Calculated values of band gap and ionisation energy for sheets that contain platinum

Listed below are the band gap and ionisation energy of 13 sheets that contain platinum, each computed at the HSE06 level with VASP. Before the properties were calculated, each structure had been relaxed at the PBE level.

```
crystal     band gap (eV)  ionisation energy (eV)
PtS2                  2.6                   7.035
PtSn2S6               2.4                   7.030
Pt3Se2S4              2.3                   6.674
PtSe2                 1.9                   6.234
Zr2PtSnS8             1.7                   7.014
ZrTiPtS6              1.7                   6.639
PtSnSe4               1.6                   6.104
PtSnSe3S              1.5                   6.096
PtTe2                 1.1                   5.144
Zr2PtSnSe8            0.9                   6.122
ZrPtSe4               0.8                   5.593
PtPbSe4               0.5                   5.917
PtSnTe4               0.4                   5.235
```

A tendency was seen for the ionisation energy to be higher in crystals with a larger band gap. For PtTe2 and PtPbSe4, the relation was reversed: PtTe2 had the larger band gap (1.1 eV, compared with 0.5 eV), yet its ionisation energy (5.144 eV) was lower than that of PtPbSe4 (5.917 eV). Of the crystals in the table, PtS2 had the highest ionisation energy (7.035 eV) and PtTe2 the lowest ionisation energy (5.144 eV). For the 6 crystals that contain sulfur, the ionisation energy averaged 6.748 eV. The other crystals averaged 5.764 eV.